The maximum zone-centre phonon frequency without LO shift and formation energy below were calculated for 6 crystals that contain arsenic with revPBE+D3(BJ), using SIESTA.

```
crystal,structure,"max. phonon at Γ, no LO shift (cm⁻¹)",formation energy (eV/atom)
Mg4As2Se,P-6m2,436,-0.4937
Al3AsP2,P3m1,462,-0.4663
Mg4As2S,P-6m2,458,-0.5883
In3SbAsP,Imm2,297,-0.0566
Mg4As2Te,P-6m2,424,-0.3109
Ga3SbAsP,Imm2,344,-0.2043
```

In3SbAsP tops the table in formation energy with -0.0566 eV/atom, while Mg4As2S is at the bottom with -0.5883 eV/atom. A higher formation energy tends to go with a lower maximum zone-centre phonon frequency without LO shift. Al3AsP2 and Mg4As2Se are an exception. With -0.4663 eV/atom against -0.4937 eV/atom, Al3AsP2 has the higher formation energy, yet its maximum zone-centre phonon frequency without LO shift of 462 cm⁻¹ is higher than the 436 cm⁻¹ of Mg4As2Se.